**Films with (110) faces and their calculated band gap and mean nearest-neighbour distance**

The table below gives the band gap and mean nearest-neighbour distance of 10 films with (110) faces, as calculated with r2SCAN+rVV10 in the unnamed code.

| crystal | crystal structure | film | band gap (eV) | mean nearest-neighbour distance (Å) |
|---|---|---|---|---|
| PbS(110) | rock salt | 6.3 Å | 0.0 | 2.8928 |
| TiNiGe(110) | half-Heusler | 11.9 Å | 0.3 | 2.3802 |
| HgZnTe2(110) | I-42d | 13.4 Å | 1.2 | 2.6528 |
| HfTiSi2Ge2(110) | F222 | 8.6 Å | 0.0 | 2.5327 |
| YPtSb(110) | half-Heusler | 9.2 Å | 0.0 | 2.7487 |
| BeNi(110) | CsCl type | 5.5 Å | 0.0 | 2.2105 |
| Ti3Pb2O8(110) | C2/m | 5.3 Å | 3.1 | 1.9198 |
| Cs2SiF6(110) | Fm-3m | 6.3 Å | 7.4 | 1.9883 |
| ScN(110) | zinc blende | 5.1 Å | 1.4 | 2.0348 |
| Nb8In(110) | I4/mmm | 20.8 Å | 0.0 | 2.8083 |

Crystals with a larger band gap tend, on the whole, to have a smaller mean nearest-neighbour distance. An exception is found in HgZnTe2(110) and BeNi(110). The band gap of HgZnTe2(110) is larger (1.2 eV against 0.0 eV), but its mean nearest-neighbour distance, at 2.6528 Å, is larger than that of BeNi(110), at 2.2105 Å. The values of mean nearest-neighbour distance lie between 1.9198 Å, found for Ti3Pb2O8(110), and 2.8928 Å, found for PbS(110).